**Computed transverse speed of sound, formation energy, mean nearest-neighbour distance and bulk modulus of selected crystals that contain gallium**

For each of 8 crystals that contain gallium, the table records the transverse speed of sound, formation energy, mean nearest-neighbour distance and bulk modulus as calculated with PET-OMat-S in UPET 0.3.1.

```
crystal	transverse speed of sound (km/s)	formation energy (eV/atom)	mean nearest-neighbour distance (Å)	bulk modulus (GPa)
Sc3GaN4 (Pmmm)	5.11	-1.45	2.214	192
Al3Ga2As3P2 (Cm)	3.35	-0.46	2.418	69
AlGa3In2N6 (Pm)	3.79	-0.41	1.978	148
AlGa6SbAs6 (Cm)	2.73	-0.30	2.501	57
GaInAs2 (P-4m2)	2.36	-0.26	2.557	52
GaIn3P4 (Amm2)	2.72	-0.26	2.485	62
AlGaBiP (Ima2)	2.32	-0.10	2.500	51
Ga3AlAs4 (Pm-3m)	2.15	-0.05	2.682	68
```

The formation energy and the transverse speed of sound broadly move in opposite directions: where the former is higher, the latter is usually lower. One exception is AlGa3In2N6: its formation energy of -0.41 eV/atom is higher than the -0.46 eV/atom of Al3Ga2As3P2, but its transverse speed of sound, 3.79 km/s, is higher than that of Al3Ga2As3P2, 3.35 km/s. At one end of the range stands Sc3GaN4, with a transverse speed of sound of 5.11 km/s. At the other stands Ga3AlAs4, with 2.15 km/s. The 4 crystals that contain arsenic have a mean transverse speed of sound of 2.65 km/s, against 3.49 km/s for the others.